### The maximum zone-centre phonon frequency without LO shift and band gap of crystals that contain titanium

This table covers 6 crystals that contain titanium. The maximum zone-centre phonon frequency without LO shift and band gap shown for each were computed with PBEsol+U, and the runs were done in VASP 6.6.1.

\begin{tabular}{lrr}
\hline
crystal & max. phonon at Γ, no LO shift (cm⁻¹) & band gap (eV) \\
\hline
TiAl (CsCl type) & 322.87 & 0.000 \\
Ba2TiPbO6 (Fm-3m) & 742.13 & 1.433 \\
PbTiO3 (P4mm) & 563.78 & 1.910 \\
TiO2 (I4\_1/amd) & 642.16 & 2.416 \\
TiSiO4 (I-4m2) & 804.89 & 2.574 \\
TiSnO4 (I-4m2) & 745.55 & 2.862 \\
\hline
\end{tabular}

- Of all the crystals listed, TiSnO4 has the largest band gap (2.862 eV) and TiAl the smallest (0.000 eV).
- There is a tendency for the maximum zone-centre phonon frequency without LO shift and the band gap to rise together, so a higher maximum zone-centre phonon frequency without LO shift usually comes with a larger band gap.
- Compare Ba2TiPbO6 and PbTiO3. The maximum zone-centre phonon frequency without LO shift is higher for Ba2TiPbO6 (742.13 cm⁻¹ against 563.78 cm⁻¹), but the band gap of Ba2TiPbO6 is smaller (1.433 eV against 1.910 eV), contrary to the trend.
- For Ba2TiPbO6 and TiSnO4, the maximum zone-centre phonon frequency without LO shift hardly differs (742.13 cm⁻¹ against 745.55 cm⁻¹), whereas the band gap does (1.433 eV against 2.862 eV).